Minimum direct gaps for a set of crystals of 5 elements

The values in the table below are the minimum direct gaps of 12 crystals of 5 elements, calculated with LDA using VASP. The mean atomic mass in the table is not a result of the calculations but follows directly from the formula.

| crystal | structure | minimum direct gap (eV) | mean atomic mass (u) |
|---|---|---|---|
| SrCaZrTiO6 | I-4 | 2.89 | 36 |
| SrCaTi4Sn2O12 | I4/mmm | 1.40 | 37 |
| Ba2SrCaTi4O12 | I4/mmm | 1.82 | 39 |
| ZrHfSiGeO8 | I-4m2 | 4.97 | 42 |
| HfSiGeSnO8 | I-4m2 | 2.46 | 44 |
| SrCaTi4Pb2O12 | I4/mmm | 1.89 | 46 |
| HfSi2GeSn2N8 | Pm | 1.66 | 47 |
| BaSrTiSnO6 | Pmmm | 2.97 | 49 |
| Y3AlGaIn3N8 | Cm | 1.21 | 51 |
| BaSrZrSnO6 | Pmmm | 3.92 | 53 |
| SrCaHf4Sn2O12 | I4/mmm | 3.17 | 64 |
| AlGaIn2As2P2 | Pmm2 | 0.75 | 67 |

Sorting the table by mean atomic mass does not bring the minimum direct gap into any recognisable order. Averaged over the 3 crystals that contain zirconium, the minimum direct gap is 3.93 eV, compared with 1.93 eV for the rest. No crystal in the table has a minimum direct gap above that of ZrHfSiGeO8, which is 4.97 eV, or below that of AlGaIn2As2P2, which is 0.75 eV.